### Results for crystals that contain tin: formation energy, density and mean nearest-neighbour distance

The following table covers 15 crystals that contain tin. It shows their calculated formation energy, density and mean nearest-neighbour distance, obtained with SevenNet-0 in SevenNet 0.13.0. The mean atomic mass follows from the formula alone. No calculation of the crystal is needed for it.

| crystal | formation energy (eV/atom) | density (g/cm³) | mean nearest-neighbour distance (Å) | mean atomic mass (u) |
|---|---|---|---|---|
| ScRe6Sn6 (P6/mmm) | 0.1958 | 12.45 | 2.8076 | 144.19 |
| CuSn (NiAs type) | −0.0276 | 7.81 | 2.6349 | 91.13 |
| La5Sn3 (P6_3/mcm) | −0.7188 | 6.32 | 3.3036 | 131.33 |
| TiSn3O6 (P4/mmm) | −1.7483 | 6.31 | 2.1517 | 50.00 |
| SiGeSnPb (Pmm2) | 0.2658 | 5.76 | 2.6691 | 106.66 |
| SrZr2SnO6 (P4/mmm) | −2.7600 | 5.46 | 2.2662 | 48.48 |
| TiGe2SnO6 (P4/mmm) | −1.4598 | 5.41 | 2.0968 | 40.78 |
| Zr2SiSnO8 (Pmmm) | −2.5894 | 5.35 | 1.9743 | 38.10 |
| MgSnO3 (I4/mcm) | −1.7817 | 5.20 | 2.0947 | 38.20 |
| SiGeSn2 (R3m) | 0.1022 | 4.89 | 2.5397 | 84.53 |
| MgSnSb2 (R3m) | −0.1352 | 4.48 | 2.8236 | 96.63 |
| Si4Ge2SnC3 (R3m) | 0.3279 | 4.44 | 2.0818 | 41.23 |
| Li2SnF6 (P-31m) | −2.7206 | 4.01 | 2.0216 | 27.40 |
| Si3Sn (Cm) | 0.1184 | 3.62 | 2.4192 | 50.74 |
| Ti2GeSnO8 (P3) | −2.2786 | 2.41 | 1.7966 | 34.59 |

Compare the columns for mean atomic mass and formation energy. Where the mean atomic mass is higher, the formation energy is mostly higher too. Not every pair fits. Compare La5Sn3 (mean atomic mass 131.33 u, formation energy −0.7188 eV/atom) with Si4Ge2SnC3 (mean atomic mass 41.23 u, formation energy 0.3279 eV/atom). The mean atomic mass is higher for La5Sn3, and yet the formation energy is lower.